Calculated values of volume per atom and density are given for 8 elemental crystals. All calculations were carried out in VASP 6.6.1 at the PBE+SOC level.

<table>
<tr><th>crystal</th><th>volume per atom (Å³)</th><th>density (g/cm³)</th></tr>
<tr><td>Sn (bcc)</td><td>27.61</td><td>7.14</td></tr>
<tr><td>Re (hcp)</td><td>14.95</td><td>20.68</td></tr>
<tr><td>Os (bcc)</td><td>14.83</td><td>21.30</td></tr>
<tr><td>Sb (R-3m)</td><td>32.19</td><td>6.28</td></tr>
<tr><td>Mo (bcc)</td><td>15.81</td><td>10.08</td></tr>
<tr><td>Os (hcp)</td><td>14.29</td><td>22.11</td></tr>
<tr><td>Rb (fcc)</td><td>92.04</td><td>1.54</td></tr>
<tr><td>Lu (bcc)</td><td>29.33</td><td>9.91</td></tr>
</table>

When the crystals are compared in pairs, the one with the higher density usually has the smaller volume per atom. A counterexample is Lu, whose density (9.91 g/cm³) is higher than that of Sn (7.14 g/cm³) but whose volume per atom (29.33 Å³) is larger than the value for Sn (27.61 Å³). The mean atomic mass is 174.97 u for Lu and 118.71 u for Sn. This difference accounts for the greater density of Lu, even though its volume per atom is larger. The volumes per atom range from 14.29 Å³ for Os (hcp) to 92.04 Å³ for Rb.